Maximum atomic spin moment and density of states near the Fermi level of point defects in crystals that contain titanium from calculation

Below are 8 point defects in crystals that contain titanium. Their maximum atomic spin moment and density of states near the Fermi level come from PBEsol calculations carried out in SIESTA. The geometries come from an earlier relaxation with r2SCAN.

| crystal | crystal structure | defect | max. spin moment of an atom (μB) | DOS within 0.4 eV of the Fermi level (states/eV per atom) |
|---|---|---|---|---|
| TiCrB4 | P6/mmm | 25% C | 2.2 | 0.5 |
| Y3TiO6 | P-62m | 5.56% P | 0.4 | 0.4 |
| Ti2PdPt9 | P4/mmm | Co-doped, cell of 24 atoms | 1.4 | 0.8 |
| TiH2 | fluorite | Mn-doped, cell of 24 atoms | 2.9 | 0.4 |
| TiAlCu2 | Heusler | 25% V | 1.7 | 0.5 |
| HfTi2VO8 | Cmm2 | O vacancy (site 4 of 4), cell of 23 atoms | 1.6 | 0.3 |
| Sr2TiFeO6 | Fm-3m | Ca-doped, cell of 40 atoms | 1.8 | 0.4 |
| TiNbRu2O8 | Cmmm | O vacancy (next to 1 Nb, 1 Ru and 1 Ti), cell of 23 atoms | 1.6 | 0.5 |

No clear link between density of states near the Fermi level and maximum atomic spin moment can be seen in these values. The maximum atomic spin moment ranges from 0.4 μB for Y3TiO6 with 5.56% P to 2.9 μB for Mn-doped TiH2. Of the crystals listed, 4 contain oxygen. Their mean maximum atomic spin moment is 1.4 μB, compared with 2.0 μB for the others.